# Computed mean nearest-neighbour distance and density for crystals that contain germanium

We calculated the mean nearest-neighbour distance and density of 11 crystals that contain germanium. The method was r2SCAN. The calculations ran in GPAW. The mean atomic mass is not a result of the calculations. It follows from the formula.

```
crystal     structure  mean nearest-neighbour distance (Å)  density (g/cm³)  mean atomic mass (u)
Cs2GeCl6        Fm-3m                                2.614             3.33                 61.24
Si5Ge3PbC3         Cm                                2.067             4.96                 50.13
Si5Ge3           Pmm2                                2.382             3.52                 44.79
MgGeP2           P3m1                                2.341             2.92                 39.72
Si5Ge6Pb           Cm                                2.422             4.75                 65.28
Pt4Si3Ge       Cmc2_1                                2.429            12.55                117.15
HfTaCo4Ge4       Cmmm                                2.398            10.56                 88.57
Ti4Si3Ge         P2/m                                2.615             4.87                 43.54
Li2CdGeS4      Pmn2_1                                2.306             3.17                 40.90
SiGeO4           P321                                1.668             2.73                 27.45
GePb4C           P3m1                                2.617             9.26                152.24
```

The largest mean nearest-neighbour distance in the table belongs to GePb4C, at 2.617 Å. The smallest belongs to SiGeO4, at 1.668 Å. Crystals with a larger mean nearest-neighbour distance mostly have a higher mean atomic mass as well. The tendency does not hold for Ti4Si3Ge and HfTaCo4Ge4. The mean nearest-neighbour distance of Ti4Si3Ge is 2.615 Å, that of HfTaCo4Ge4 is 2.398 Å. The mean atomic mass of Ti4Si3Ge is 43.54 u, that of HfTaCo4Ge4 is 88.57 u, so it is lower for Ti4Si3Ge. MgGeP2 and Si5Ge3PbC3 are another exception. MgGeP2 has the larger mean nearest-neighbour distance, with 2.341 Å against 2.067 Å. Yet its mean atomic mass of 39.72 u is lower than that of Si5Ge3PbC3, which is 50.13 u.